Calculated mean nearest-neighbour distance and Poisson's ratio for crystals of space group P-42_1m that contain oxygen

The table lists mean nearest-neighbour distance and Poisson's ratio for 10 crystals of space group P-42_1m that contain oxygen. All values were calculated with MACE-MPA-0 in MACE.

\begin{tabular}{lrr}
\hline
crystal & mean nearest-neighbour distance (Å) & Poisson's ratio \\
\hline
TaNbO4 & 2.0082 & 0.37 \\
TiRuO4 & 1.9689 & 0.36 \\
MgBi2O6 & 2.1162 & 0.32 \\
VSnO4 & 1.9633 & 0.31 \\
TaVO4 & 1.9838 & 0.30 \\
La2Si3N4O3 & 1.8232 & 0.28 \\
MgSb2O6 & 1.9596 & 0.28 \\
HfGeO4 & 1.9449 & 0.27 \\
MgAs2O6 & 1.8132 & 0.26 \\
TiSiO4 & 1.8173 & 0.25 \\
\hline
\end{tabular}

- Where the Poisson's ratio is higher, the mean nearest-neighbour distance is usually larger too.
- TaNbO4 and MgBi2O6 go against the tendency. The Poisson's ratio is higher for TaNbO4, at 0.37 against 0.32. Its mean nearest-neighbour distance is still smaller, at 2.0082 Å against 2.1162 Å.
- Each step down the group in MgAs2O6 1.8132 Å, MgSb2O6 1.9596 Å, MgBi2O6 2.1162 Å brings a rise in the mean nearest-neighbour distance.
- For the mean nearest-neighbour distance, MgAs2O6 marks the low end of the table and MgBi2O6 the high end.